The table below lists the maximum zone-centre phonon frequency without LO shift, elastic constant C44 and longitudinal speed of sound of 8 crystals of two elements, all calculated with PBEsol in Quantum ESPRESSO 7.5.

```
crystal,"max. phonon at Γ, no LO shift (cm⁻¹)",C44 (GPa),longitudinal speed of sound (km/s)
TiAl3 (I4/mmm),351.4,98.22,8.3
AlRh7 (Fm-3m),286.7,197.40,6.4
TiAs (rock salt),278.2,41.28,6.0
ScRh (CsCl type),197.1,60.54,5.6
LaP (rock salt),168.6,32.56,5.1
Al2Ir (antifluorite),324.2,45.52,5.0
Ta2Cu (P4/mmm),242.2,43.26,4.3
AgBr (rock salt),87.9,6.78,3.1
```

Looking at the longitudinal speed of sound, the largest value belongs to TiAl3 (8.3 km/s) and the smallest to AgBr (3.1 km/s). As a rule, though not a strict one, the elastic constant C44 increases along with the longitudinal speed of sound. One exception is given by TiAs and Al2Ir: the longitudinal speed of sound is higher for TiAs (6.0 km/s) than for Al2Ir (5.0 km/s), while the elastic constant C44 is lower for TiAs (41.28 GPa) than for Al2Ir (45.52 GPa). Averaged over the 3 crystals that contain aluminium, the longitudinal speed of sound is 6.6 km/s. For the remaining crystals it is 4.8 km/s.